Here we present density, shear modulus and transverse speed of sound for 18 crystals of two elements, all calculated with PET-OMat-S in UPET.

```
crystal   structure  density (g/cm³)  shear modulus (GPa)  transverse speed of sound (km/s)
Si5C3         P-43m             2.88                123.6                               6.5
CoSi2      fluorite             4.97                 80.1                               4.0
As3N5          Imm2             5.18                 66.6                               3.6
Ti3Ga        I4/mmm             5.39                 53.8                               3.2
MgCu2        P6/mmm             5.79                 32.2                               2.4
LaSm           R-3m             6.78                 13.5                               1.4
Fe3B           Cmcm             7.62                104.3                               3.7
CoCu4          C2/m             8.96                 58.8                               2.6
Nb5Ag3         C2/m             8.99                 34.2                               2.0
Co5Cu3        P-6m2             8.99                 72.8                               2.8
InAg3    Cu3Au type             9.58                 12.2                               1.1
AgRh3    Cu3Au type            11.63                 76.9                               2.6
Co4Ir          C2/m            12.12                 99.6                               2.9
LiAu2     CdI2 type            13.45                 17.3                               1.1
Cu2Ir        I4/mmm            13.75                 67.7                               2.2
Co2Ir          Immm            14.38                130.8                               3.0
CoPt         P4/nmm            15.77                 90.7                               2.4
CuIr3    Cu3Au type            18.84                 78.7                               2.0
```

Among these crystals, Co2Ir has the highest shear modulus (130.8 GPa) and InAg3 the lowest (12.2 GPa). As a general tendency, the shear modulus is higher in crystals whose transverse speed of sound is higher. For Ti3Ga and CoPt the pattern is reversed: Ti3Ga leads in transverse speed of sound (3.2 km/s against 2.4 km/s), yet its shear modulus is lower (53.8 GPa against 90.7 GPa).